**Computed band gap and effective electron mass of crystals of three elements**

The table below lists the band gap and effective electron mass of 6 crystals of three elements, calculated with mBJ+SOC in VASP. Atomic positions and cells were taken from a prior relaxation with PBEsol.

<table>
<tr><th>crystal</th><th>band gap (eV)</th><th>electron mass (mₑ)</th></tr>
<tr><td>NaYbTe2 (R-3m)</td><td>1.5</td><td>0.47</td></tr>
<tr><td>GeSiC2 (P-4m2)</td><td>2.4</td><td>0.33</td></tr>
<tr><td>Si3SnC4 (P-43m)</td><td>2.4</td><td>0.47</td></tr>
<tr><td>NaYbSe2 (R-3m)</td><td>2.7</td><td>0.54</td></tr>
<tr><td>NaYbS2 (R-3m)</td><td>3.5</td><td>0.60</td></tr>
<tr><td>KLiTe (P4/nmm)</td><td>3.8</td><td>0.32</td></tr>
</table>

Of the crystals in the table, NaYbS2 has the largest effective electron mass, at 0.60 mₑ, and KLiTe has the smallest, at 0.32 mₑ. Within this table there is no discernible connection between the effective electron mass and the band gap. Replacing one element by the next one down its group lowers the effective electron mass at every step: NaYbS2 0.60 mₑ, NaYbSe2 0.54 mₑ, NaYbTe2 0.47 mₑ. A mean effective electron mass of 0.54 mₑ is found for the 3 crystals that contain sodium, compared with 0.37 mₑ for all other entries.